### Calculated change in volume per atom, maximum gap near the Fermi level, substitution energy and distance to the site's neighbours for point defects in crystals that contain lead

We ran r2SCAN+rVV10 calculations in the unnamed plane-wave code for 16 point defects in crystals that contain lead, and the table shows the resulting change in volume per atom, maximum gap near the Fermi level, substitution energy and distance to the site's neighbours.

\begin{tabular}{lrrrrrr}
\hline
crystal & crystal structure & defect & change in volume (\%) & max. gap near the Fermi level (eV) & substitution energy (eV) & mean distance to neighbours (Å) \\
\hline
Si3PbC4 & P3m1 & Ta-doped, cell of 32 atoms & -1.5 & 1.0 & -3.6 & 2.05 \\
Pb3SeS2 & I4/mmm & Cl-doped, cell of 30 atoms & 0.3 & 0.7 & -0.2 & 3.10 \\
PbO & Pbcm & Ga-doped, cell of 32 atoms & -1.3 & 1.2 & 0.4 & 2.04 \\
CaMo2PbO8 & I-4 & V-doped, cell of 24 atoms & -4.7 & 2.3 & 0.5 & 1.73 \\
PbTe & rock salt & Zn-doped, cell of 32 atoms & 0.0 & 0.9 & 0.7 & 3.18 \\
MgPbTeSe & R3m & Ga-doped, cell of 28 atoms & -1.5 & 0.6 & 1.0 & 3.09 \\
Ti3Pb2O8 & C2/m & Sb-doped, cell of 26 atoms & 0.5 & 1.7 & 1.2 & 1.99 \\
Ti3PbO7 & P2\_1/m & Sb-doped, cell of 44 atoms & -0.8 & 2.4 & 1.2 & 2.26 \\
SnPbTe2 & R-3m & Bi-doped, cell of 28 atoms & -0.5 & 0.4 & 1.3 & 3.16 \\
SnPb5Te4S2 & Pm & Sb-doped, cell of 24 atoms & -0.7 & 0.4 & 1.6 & 3.06 \\
PbS & rock salt & Ni-doped, cell of 32 atoms & -0.9 & 0.3 & 1.6 & 2.92 \\
ScTaPb2O6 & Pmm2 & Bi-doped, cell of 40 atoms & -0.2 & 2.8 & 1.8 & 2.50 \\
Al2PbO4 & Ama2 & Si-doped, cell of 42 atoms & -0.6 & 4.2 & 2.0 & 1.63 \\
SnPb3O6 & R-3 & Bi-doped, cell of 40 atoms & 2.5 & 0.7 & 2.7 & 2.13 \\
PbSe & rock salt & Ru-doped, cell of 54 atoms & -1.8 & 0.5 & 3.0 & 2.62 \\
PbTiO3 & P4mm & Se-doped, cell of 40 atoms & 3.6 & 2.4 & 8.6 & 2.02 \\
\hline
\end{tabular}

Crystals with a larger maximum gap near the Fermi level tend to have a smaller distance to the site's neighbours, though not in every case. The trend does not hold for Zn-doped PbTe and Ni-doped PbS. Zn-doped PbTe has a larger maximum gap near the Fermi level than Ni-doped PbS (0.9 eV and 0.3 eV). Its distance to the site's neighbours of 3.18 Å is still larger than the 2.92 Å of Ni-doped PbS. If you sort by maximum gap near the Fermi level, Si-doped Al2PbO4 comes out on top with 4.2 eV, while Ni-doped PbS sits at the bottom with 0.3 eV. We treat the defects as neutral and take the pure elements as the source and sink for added or removed atoms.